## The density of states near the Fermi level and work function of films that contain hafnium

The table below lists the density of states near the Fermi level and work function of 9 films that contain hafnium, all calculated with r2SCAN+rVV10 in VASP 6.6.1. Before these calculations, the structures were relaxed with a different method, PBE.

```json
[
  {"crystal": "ZrHfH4(010)", "crystal structure": "C2/m", "film": "7.0 Å", "DOS within 0.2 eV of the Fermi level (states/eV per atom)": 0.3, "work function (eV)": 3.0},
  {"crystal": "HfAl3(100)", "crystal structure": "I4/mmm", "film": "10.0 Å", "DOS within 0.2 eV of the Fermi level (states/eV per atom)": 0.4, "work function (eV)": 4.4},
  {"crystal": "ZrHf2CN2(10-10)", "crystal structure": "P-3m1", "film": "5.6 Å", "DOS within 0.2 eV of the Fermi level (states/eV per atom)": 0.4, "work function (eV)": 4.0},
  {"crystal": "Hf2TiN3(010)", "crystal structure": "Immm", "film": "4.5 Å", "DOS within 0.2 eV of the Fermi level (states/eV per atom)": 0.5, "work function (eV)": 2.8},
  {"crystal": "Hf4CN(010)", "crystal structure": "Cmmm", "film": "15.2 Å", "DOS within 0.2 eV of the Fermi level (states/eV per atom)": 0.6, "work function (eV)": 3.6},
  {"crystal": "HfTa2C3(001)", "crystal structure": "Immm", "film": "4.8 Å", "DOS within 0.2 eV of the Fermi level (states/eV per atom)": 0.6, "work function (eV)": 4.3},
  {"crystal": "HfPtGe2(100)", "crystal structure": "Pmn2_1", "film": "7.7 Å", "DOS within 0.2 eV of the Fermi level (states/eV per atom)": 0.6, "work function (eV)": 4.5},
  {"crystal": "Zr2Hf2N3(11-20)", "crystal structure": "R3m", "film": "4.8 Å", "DOS within 0.2 eV of the Fermi level (states/eV per atom)": 0.6, "work function (eV)": 3.5},
  {"crystal": "ScHf3(10-10)", "crystal structure": "–", "film": "11 Å, Sc at the surface", "DOS within 0.2 eV of the Fermi level (states/eV per atom)": 0.9, "work function (eV)": 3.4}
]
```

Neither a rising nor a falling tendency of the density of states near the Fermi level with the work function can be made out in these data. At 4.5 eV, the work function of HfPtGe2(100) is largest among these crystals, and at 2.8 eV, that of Hf2TiN3(010) is smallest.